## Table of Young's modulus, volume per atom and formation energy for crystals that contain aluminium

Using SevenNet with SevenNet-0, we calculated the Young's modulus, volume per atom and formation energy for 15 crystals that contain aluminium. The table shows what came out. The mean atomic mass in the table is not a result of the calculations. It follows directly from the formula.

| crystal | Young's modulus (GPa) | mean atomic mass (u) | volume per atom (Å³) | formation energy (eV/atom) |
|---|---|---|---|---|
| Sc4AlGaN6 (P4/mmm) | 328.2 | 30.05 | 10.743 | -1.4813 |
| ZrAlMo4N6 (P-3m1) | 271.3 | 48.84 | 10.351 | -0.6514 |
| LuScAl2O6 (P4/mmm) | 270.1 | 36.99 | 9.859 | -3.0295 |
| ScAlO3 (R3c) | 242.1 | 23.99 | 10.060 | -3.2780 |
| Al3GaIn2N6 (Cm) | 216.8 | 38.70 | 12.457 | -0.7434 |
| YAl4N5 (R-3m) | 216.7 | 26.69 | 9.754 | -1.1599 |
| Al3In5O12 (P1) | 177.0 | 42.35 | 10.942 | -2.0527 |
| Sc2Al2SiO8 (C2/m) | 174.6 | 23.07 | 10.412 | -3.0162 |
| Ti3AlO6 (R3) | 159.4 | 26.66 | 10.173 | -2.9163 |
| AlGaIn3P5 (C222_1) | 74.9 | 59.60 | 23.976 | -0.3285 |
| Sc2Al2SnC2 (R3m) | 60.4 | 40.94 | 17.410 | -0.1455 |
| AlAu (R-3m) | 45.5 | 111.98 | 17.502 | -0.3642 |
| Al3In3Sb4As2 (Cm) | 41.7 | 88.52 | 30.579 | -0.1927 |
| AlGaIn2Sb4 (P3m1) | 35.7 | 101.67 | 33.270 | -0.1276 |
| V4AlTe8 (F-43m) | 33.0 | 96.27 | 27.478 | -0.3732 |

Of the crystals in the table, Sc4AlGaN6 has the highest Young's modulus, at 328.2 GPa, and V4AlTe8 has the lowest Young's modulus, at 33.0 GPa. As a rule of thumb for this table, the volume per atom is smaller in crystals whose Young's modulus is higher. Sc4AlGaN6 and YAl4N5 go against this. Although Sc4AlGaN6 has the higher Young's modulus of the two, 328.2 GPa against 216.7 GPa, its volume per atom is larger, 10.743 Å³ against 9.754 Å³. If we split the table, the 4 crystals that contain nitrogen come to a mean Young's modulus of 258.2 GPa, compared with 119.5 GPa for the others.